The minimum direct gaps of selected crystals of space group R3m, as calculated

What follows is a table of minimum direct gaps for 15 crystals of space group R3m, computed with Quantum ESPRESSO at the WC level. Structural relaxation was done in a separate, earlier step with PBE, and the values here were computed on the resulting structures. No calculation is needed for the mean atomic mass, which is obtained from the composition given by the formula.

| crystal | minimum direct gap (eV) | mean atomic mass (u) |
|---|---|---|
| TiSiC2 | 1.3 | 25 |
| ZrSi4GeN8 | 1.3 | 28 |
| Sc2CO | 1.1 | 29 |
| Y2ZnO4 | 2.2 | 44 |
| MgZn2Cd2O5 | 0.2 | 46 |
| Al5As4P | 1.8 | 47 |
| BaTiO3 | 3.0 | 47 |
| Zn5SeS4 | 1.3 | 53 |
| Al4Ga3As7 | 0.7 | 60 |
| Al2SbAs | 0.3 | 63 |
| CsLiBrCl | 4.1 | 64 |
| Cs2GaTlCl3F3 | 1.7 | 70 |
| Cd7SeS6 | 0.5 | 76 |
| LaCuSbCl | 1.5 | 90 |
| Pb5Te4S | 0.9 | 158 |

Of all entries, CsLiBrCl has the largest minimum direct gap, at 4.1 eV, while MgZn2Cd2O5 has the smallest minimum direct gap, at 0.2 eV. The mean atomic masses do not follow the minimum direct gaps in any clear way across this set. For the 3 crystals that contain chlorine, the mean minimum direct gap comes to 2.4 eV, against 1.2 eV for the other entries.